This table gives calculated mean nearest-neighbour distance and work function for 15 films with (111) faces. The method is PBE, and the program is VASP.

```
crystal         crystal structure                     film  mean nearest-neighbour distance (Å)  work function (eV)
In7Pb2(111)                     –  10 Å, Pb at the surface                                3.150                3.60
In(111)                         –  10 Å, In at the surface                                3.153                3.78
Cu3Pt(111)             Cu3Au type                    4.3 Å                                2.574                5.05
Ag3Au(111)                      –   7 Å, Ag at the surface                                2.920                4.68
Ti2Ta(111)                      –  14 Å, Ta at the surface                                2.884                4.95
NiCu2(111)               fluorite                   15.9 Å                                2.356                4.99
Ir(111)                       fcc                    8.9 Å                                2.704                5.49
CuAu(111)                       –   8 Å, Au at the surface                                2.551                4.94
ScPt3(111)                      –   9 Å, Sc at the surface                                2.784                4.86
Al3Ag(111)             Cu3Au type                    4.7 Å                                2.876                4.26
Rh(111)                       fcc                    4.4 Å                                2.649                5.18
PdSe2(111)                   Pa-3                    3.6 Å                                2.382                5.10
Rh2Ru3(111)                     –  11 Å, Rh at the surface                                2.656                4.94
Fe2Ni3Pd3(111)                  –   8 Å, Pd at the surface                                2.477                5.11
Ti(111)                         –  14 Å, Ti at the surface                                2.816                4.47
```

Crystals with a larger work function mostly have a smaller mean nearest-neighbour distance. Ir(111) and NiCu2(111) go against the tendency. With 5.49 eV against 4.99 eV, the work function of Ir(111) is larger, while its mean nearest-neighbour distance, 2.704 Å, is larger than that of NiCu2(111), 2.356 Å. The largest work function belongs to Ir(111) (5.49 eV), the smallest work function to In7Pb2(111) (3.60 eV).